### A table of band gaps for crystals with the wurtzite structure

We begin with a table of 14 crystals with the wurtzite structure and their band gaps. The values come from calculations with WC, carried out in GPAW. The crystal structures were relaxed beforehand with r2SCAN, a different method from the one used for these values. We should keep in mind that the mean atomic mass is taken from the formula. It is not a calculated result.

```
crystal	band gap (eV)	mean atomic mass (u)
HgTe	0.000	164.09
CdTe	0.571	120.00
InSb	0.000	118.29
HgS	0.000	116.33
GaSb	0.000	95.74
CdSe	0.456	95.69
InAs	0.000	94.87
GaAs	0.419	72.32
CdO	0.000	64.20
BAs	1.155	42.87
ZnO	0.686	40.69
MgS	3.203	28.18
SiC	2.148	20.05
BeO	7.514	12.51
```

There is a tendency in the table for the mean atomic mass to be lower where the band gap is larger. We should not read too much into this tendency. For CdTe the band gap is 0.571 eV and for CdO it is 0.000 eV, so CdTe has the larger band gap. Its mean atomic mass, however, is higher, at 120.00 u against 64.20 u. As a rule, WC underestimates band gaps compared with measurement.